Volume per atom and effective electron mass of crystals of space group C2/m that contain oxygen

The table below lists the volume per atom and effective electron mass of 16 crystals of space group C2/m that contain oxygen, which we calculate with LDA in CP2K. We take the mean atomic mass from the formula, not from the calculations.

\begin{tabular}{lrrr}
\hline
crystal & volume per atom (Å³) & electron mass (mₑ) & mean atomic mass (u) \\
\hline
Bi4BrNO4 & 17.65 & 0.24 & 99.38 \\
Pb2OF2 & 18.54 & 0.71 & 93.68 \\
CdSnO3 & 13.41 & 0.13 & 55.82 \\
YInCu2O4 & 14.12 & 0.52 & 49.35 \\
AlInCu2O4 & 11.55 & 0.52 & 41.61 \\
Sc2InCu3O6 & 12.66 & 0.76 & 40.95 \\
MgSb2O6 & 12.32 & 0.24 & 40.42 \\
CaZnO2 & 11.38 & 0.35 & 34.36 \\
Al2GaCu3O6 & 9.99 & 0.61 & 34.19 \\
MgZn2O3 & 9.41 & 0.25 & 33.84 \\
Na3InCo2O6 & 9.95 & 1.86 & 33.14 \\
ScGaO3 & 10.70 & 1.08 & 32.54 \\
MgAs2O6 & 11.93 & 0.42 & 30.02 \\
TiO2 & 11.52 & 1.86 & 26.62 \\
Al2O3 & 9.12 & 0.39 & 20.39 \\
MgP2O6 & 10.84 & 0.48 & 20.25 \\
\hline
\end{tabular}

The table places Pb2OF2 at one end of the volume per atom range, with 18.54 Å³, and Al2O3 at the other, with 9.12 Å³. Crystals with a larger volume per atom mostly have a higher mean atomic mass as well. The tendency does not hold for MgAs2O6 and Al2GaCu3O6. With 11.93 Å³ against 9.99 Å³, MgAs2O6 has the larger volume per atom, yet its mean atomic mass (30.02 u) is lower than that of Al2GaCu3O6 (34.19 u). A further case is TiO2, which has a larger volume per atom than MgZn2O3 (11.52 Å³ and 9.41 Å³) but a mean atomic mass that is lower than the one for MgZn2O3 (26.62 u versus 33.84 u). Averaging the volume per atom gives 10.22 Å³ over the 3 crystals that contain aluminium and 12.65 Å³ over the others. The series MgP2O6 10.84 Å³, MgAs2O6 11.93 Å³, MgSb2O6 12.32 Å³ replaces one element by the next one down its group, and the volume per atom grows each time. Compared with measurement, LDA usually gives slightly smaller volumes. The densities are then slightly too high.